## Table of minimum direct gap, surface energy and ionisation energy, films with (11-20) faces that contain phosphorus

Calculated values of minimum direct gap, surface energy and ionisation energy for 8 films with (11-20) faces that contain phosphorus follow. Method: PBEsol. Program: Quantum ESPRESSO 7.5.

| crystal | crystal structure | film | minimum direct gap (eV) | surface energy (J/m²) | ionisation energy (eV) |
|---|---|---|---|---|---|
| AlGaPN(11-20) | P3m1 | 8.6 Å | 1.1 | 0.39 | 4.99 |
| Al3In2As2P3(11-20) | R3m | 6.1 Å | 0.6 | 0.81 | 5.42 |
| Al2In3As3P2(11-20) | R3m | 8.3 Å | 1.4 | 0.67 | 5.28 |
| Al2InP3(11-20) | P3m1 | 5.9 Å | 0.6 | 0.90 | 5.55 |
| Al3As2P(11-20) | P3m1 | 7.9 Å | 1.3 | 0.84 | 5.50 |
| Ga3SbP2(11-20) | P3m1 | 8.0 Å | 1.2 | 0.60 | 4.96 |
| Al4AsP3(11-20) | R3m | 7.8 Å | 1.5 | 0.92 | 5.65 |
| GaIn2As2P(11-20) | P3m1 | 6.2 Å | 0.7 | 0.65 | 5.04 |

For Al4AsP3(11-20) the surface energy is 0.92 J/m², the highest surface energy listed. For AlGaPN(11-20) it is 0.39 J/m², the lowest surface energy listed. Where the surface energy is higher, the ionisation energy is usually higher too. Ga3SbP2(11-20) runs against this: its surface energy is higher than that of AlGaPN(11-20) (0.60 J/m² against 0.39 J/m²), yet its ionisation energy is lower (4.96 eV against 4.99 eV).